### Longitudinal speed of sound, volume per atom and band gap of crystals that contain strontium

The longitudinal speed of sound, volume per atom and band gap listed here for 15 crystals that contain strontium are calculated values (rev-vdW-DF2, CP2K 2026.2).

```
crystal,longitudinal speed of sound (km/s),volume per atom (Å³),band gap (eV)
SrTe (rock salt),3.645,37.402,1.6
SrAl2Te4 (I422),3.341,33.364,1.6
SrGeO3 (cubic perovskite),7.185,11.565,0.0
SrO (rock salt),5.850,17.529,3.4
CsSrBr2Cl (Pm),3.059,40.254,4.2
SrZrN2 (R-3m),7.217,14.726,0.2
SrHfO3 (cubic perovskite),6.420,13.877,3.8
SrHfN2 (R-3m),6.110,14.282,0.3
SrTaO3 (cubic perovskite),6.208,13.087,0.0
SrCaAsCl (Pmmm),4.675,28.683,0.0
CsSrBrCl2 (P4mm),3.160,38.532,4.5
SrSnO3 (cubic perovskite),6.488,14.001,0.7
CsSr4 (R-3m),2.396,60.217,0.0
Rb2Sr2I3Cl3 (Pmmm),3.062,43.793,3.3
SrZrO3 (cubic perovskite),7.412,14.493,3.3
```

SrZrO3 has the highest longitudinal speed of sound in the table (7.412 km/s), and CsSr4 has the lowest longitudinal speed of sound (2.396 km/s). A higher longitudinal speed of sound generally goes with a smaller volume per atom here, though not in every case.

Not every pair fits. Although the longitudinal speed of sound of SrZrN2 is higher than that of SrTaO3 (7.217 km/s, 6.208 km/s), its volume per atom, 14.726 Å³, is larger than the 13.087 Å³ of SrTaO3. Averaged over the 3 crystals that contain caesium, the longitudinal speed of sound is 2.872 km/s, against 5.634 km/s for the rest.